Listed below are the elastic constant C44, formation energy and Young's modulus of 19 crystals that contain nickel. All values were calculated at the PET-OMat-S level, with UPET 0.3.1 used throughout.

```
crystal      structure  C44 (GPa)  formation energy (eV/atom)  Young's modulus (GPa)
CdNi6Hg2Pb3      P-6m2       29.2                        0.08                  97.11
ZnNiGe2          P-3m1       33.8                       -0.12                  84.33
AlNi4CuSe8       F-43m       35.3                       -0.33                  76.72
ErNi4Re          F-43m       40.4                       -0.05                 123.01
CoNi2PtSi8        P4mm       44.0                       -0.40                 113.08
LaNi3Sn2        P6/mmm       46.7                       -0.33                 117.71
GaCd4Ni5          P4/m       60.6                       -0.05                  68.83
YbNi2SiGe         I4mm       64.1                       -0.74                 139.32
Ni2Ir2SiGe        P4mm       70.0                       -0.32                 185.02
MnCo6Ni5          P3m1       74.4                        0.00                 230.96
FeNi5            P-3m1       78.8                       -0.01                 228.05
NiReP            P-62m       81.3                       -0.28                 267.73
NiAgRh2         I4/mmm       84.4                        0.27                 163.37
MnNi         CsCl type       98.5                       -0.07                 133.83
Ni6Si2Ge           P-6      103.1                       -0.47                 155.33
Fe6Ni5Pt        P4/mmm      120.6                       -0.07                 207.30
Fe2Ni9Pt        P4/mmm      124.4                       -0.08                 234.83
FeNi2Mo         P4/mmm      132.6                        0.00                 236.94
FeNi3PtIr3       P-4m2      139.0                       -0.01                 280.14
```

The elastic constant C44 and the Young's modulus are found to rise together in most cases. Not every pair fits. For Ni6Si2Ge the elastic constant C44 is 103.1 GPa and the Young's modulus is 155.33 GPa. For MnCo6Ni5 they are 74.4 GPa and 230.96 GPa. The Young's modulus of Ni6Si2Ge is lower, although its elastic constant C44 is higher. When the crystals are divided according to whether they contain iron, mean elastic constants C44 of 119.1 GPa (for the 5 that do) and 61.8 GPa (for the others) are found. No conclusion on whether each of these crystals can be made is drawn from calculations of this kind. Some exist only on paper.